Lattice parameter a and minimum optical phonon frequency computed for a set of crystals of space group I-42m that contain tellurium

This table gives computed lattice parameter a and minimum optical phonon frequency for 7 crystals of space group I-42m that contain tellurium. The calculations used PET-OMat-S+D3(BJ) as implemented in UPET.

```
crystal      a (Å)  min. optical phonon at Γ (cm⁻¹)
CdCu2SnTe4  6.2154                               33
AlAgHg2Te4  6.4442                               21
CdCu2GeTe4  6.1498                               31
Cu2HgGeTe4  6.1583                               28
InAgHg2Te4  6.5186                               21
MgCu2GeTe4  6.1157                               38
TlAgHg2Te4  6.5363                               20
```

In most cases, the crystals with a larger lattice parameter a have a lower minimum optical phonon frequency. The trend does not hold for CdCu2SnTe4 and CdCu2GeTe4. CdCu2SnTe4 has a lattice parameter a of 6.2154 Å, which is larger than the 6.1498 Å of CdCu2GeTe4. Its minimum optical phonon frequency of 33 cm⁻¹ is still higher than the 31 cm⁻¹ of CdCu2GeTe4.

The 4 crystals that contain copper have a mean minimum optical phonon frequency of 32 cm⁻¹. The remaining crystals average 21 cm⁻¹. The minimum optical phonon frequency reaches its maximum of 38 cm⁻¹ for MgCu2GeTe4. Its minimum, 20 cm⁻¹, belongs to TlAgHg2Te4.